# Crystals that contain lanthanum: volume per atom and Fermi velocity

The volume per atom and Fermi velocity shown below were computed for 8 crystals that contain lanthanum using MS2 in GPAW.

```json
[
  {"crystal": "LaS (rock salt)", "volume per atom (Å³)": 25.16, "mean Fermi velocity (×10⁵ m/s)": 7.491},
  {"crystal": "LaO (rock salt)", "volume per atom (Å³)": 16.78, "mean Fermi velocity (×10⁵ m/s)": 7.395},
  {"crystal": "LaCu2 (P6/mmm)", "volume per atom (Å³)": 20.16, "mean Fermi velocity (×10⁵ m/s)": 5.459},
  {"crystal": "LaGa2 (P6/mmm)", "volume per atom (Å³)": 23.44, "mean Fermi velocity (×10⁵ m/s)": 4.930},
  {"crystal": "LaAg (CsCl type)", "volume per atom (Å³)": 27.11, "mean Fermi velocity (×10⁵ m/s)": 4.836},
  {"crystal": "LaAg2 (P6/mmm)", "volume per atom (Å³)": 23.94, "mean Fermi velocity (×10⁵ m/s)": 4.298},
  {"crystal": "LaMg (CsCl type)", "volume per atom (Å³)": 30.58, "mean Fermi velocity (×10⁵ m/s)": 3.658},
  {"crystal": "LaHg (CsCl type)", "volume per atom (Å³)": 28.97, "mean Fermi velocity (×10⁵ m/s)": 3.264}
]
```

In terms of volume per atom, the table spans from LaO, at 16.78 Å³, up to LaMg, at 30.58 Å³. A larger volume per atom generally goes along with a lower Fermi velocity in this set. Among the departures from this tendency is LaS. Its volume per atom of 25.16 Å³ exceeds the 20.16 Å³ of LaCu2, whereas its Fermi velocity (7.491 ×10⁵ m/s) is higher than the 5.459 ×10⁵ m/s found for LaCu2.